### Distance to the site's neighbours and change in volume per atom of point defects in crystals that contain tin

For 9 point defects in crystals that contain tin, we calculated the distance to the site's neighbours and change in volume per atom with PET-MAD-S 1.6, using UPET, and collect the results here.

```
crystal      crystal structure                      defect  mean distance to neighbours (Å)  change in volume (%)
SnS2                     Fd-3m  In-doped, cell of 24 atoms                             2.64                   0.5
GeSn2Te2Se                P3m1                    12.5% In                             3.20                  -1.0
SiSn                      R-3m                      25% Al                             2.62                  -5.6
YSn3                Cu3Au type                    12.5% Hf                             3.21                  -0.8
Ge2Sn2Te3Se                 Cm                    8.33% Br                             3.22                  -0.5
Si4SnC5                  I-4m2  Sb-doped, cell of 50 atoms                             2.10                  -0.1
Si2Sn                    P-3m1   B-doped, cell of 24 atoms                             2.23                  -3.5
SnS                       Pnma  As-doped, cell of 32 atoms                             2.70                  -0.6
Ag5HgSn2                    Pm  Cd-doped, cell of 32 atoms                             3.00                  -0.9
```

Within this set, distance to the site's neighbours and change in volume per atom appear unrelated. For the 3 crystals that contain silicon, the mean distance to the site's neighbours is 2.32 Å, compared with 3.00 Å for all other entries.